# Calculated maximum gap near the Fermi level and change in volume per atom of point defects in crystals that contain aluminium

This exercise uses calculated data for 16 point defects in crystals that contain aluminium. The table gives maximum gap near the Fermi level and change in volume per atom, obtained with PBEsol in Quantum ESPRESSO.

```
crystal	crystal structure	defect	max. gap near the Fermi level (eV)	change in volume (%)
AlGaInN3	P3m1	Ge-doped, cell of 24 atoms	0.398	1.5
Ti2AlNi2Sb	R3m	Zr-doped, cell of 24 atoms	0.495	1.6
Al2AsP	R3m	25% Ge, −1.2% biaxial strain in the (0001) plane	0.520	1.3
AlInS3	P6_3/mmc	25% Sn	0.634	1.0
InAlN2	P3m1	5.56% O, +1% biaxial strain in the (0001) plane	0.808	0.5
AlGa3P4	P-42m	16.7% Si, +2.4% biaxial strain in the (001) plane	0.867	-1.6
Al7InN8	P3m1	14.3% Cd	1.114	5.0
AlGaAsP	P3m1	S-doped, cell of 36 atoms	1.152	-0.4
AlInP2	P3m1	S-doped, cell of 36 atoms	1.200	0.2
AlP	zinc blende	In-doped, cell of 32 atoms	1.463	1.3
ScAl7N8	Cm	14.3% Hg	1.948	6.3
AlGaO3	Cm	25% Sn	2.230	6.2
Sc2AlInO6	R3	Hf-doped, cell of 40 atoms	3.166	1.9
ZnAl2O4	spinel	12.5% Ga	3.694	0.9
Sc2AlGaO6	R3	Zr-doped, cell of 40 atoms	4.262	1.0
ScAlO3	R32	In-doped, cell of 40 atoms	4.271	2.4
```

The largest maximum gap near the Fermi level in the table belongs to In-doped ScAlO3, at 4.271 eV. The smallest belongs to Ge-doped AlGaInN3, at 0.398 eV. We look for a trend between the change in volume per atom and the maximum gap near the Fermi level. This table shows none. We now average the maximum gap near the Fermi level over two groups. For the 5 crystals that contain oxygen, the mean is 3.525 eV. For all others it is 0.964 eV.